## Computed values of mean nearest-neighbour distance and shear modulus, crystals that contain molybdenum

For 15 crystals that contain molybdenum, we calculated the mean nearest-neighbour distance and shear modulus with EAM, using LAMMPS 22 Jul 2025. The results are collected in the following table. The mean atomic mass in the table is not a calculated result. It follows directly from the formula.

```
crystal             mean nearest-neighbour distance (Å)  mean atomic mass (u)  shear modulus (GPa)
WMo3 (P-1)                                       2.7268                   118                  132
AlAgPt2Mo12 (P2/m)                               2.6047                   105                  106
Au3Pt3WMo (I4mm)                                 2.8026                   182                   30
WMo7 (P2/m)                                      2.7286                   107                  129
Fe2Ni2Mo (C2/m)                                  2.4976                    65                   59
Au6Pt6W3Mo (I4mm)                                2.8093                   187                   29
FeNi2Mo2 (C2/m)                                  2.5309                    73                   65
AgPtMo6 (Pm-3)                                   2.6015                   110                  110
Ta2WMo2 (Cm)                                     2.7355                   148                  104
CoMo15 (Pm-3m)                                   2.7062                    94                  117
Ti3Mo5 (C2/m)                                    2.7285                    78                   86
TiMo2 (P2_1/m)                                   2.6971                    80                   87
Fe5Mo3 (Im-3m)                                   2.5736                    71                   89
AgMo5 (P2/m)                                     2.7009                    98                   99
Ta3CoW2Mo3 (R3)                                  2.6880                   140                   94
```

Looking at the shear modulus column, the values range from 29 GPa for Au6Pt6W3Mo up to 132 GPa for WMo3. Knowing the mean atomic mass of a crystal here does not tell you much about its shear modulus. If you take only the 4 crystals that contain platinum, the mean shear modulus is 69 GPa, compared with 96 GPa for the rest.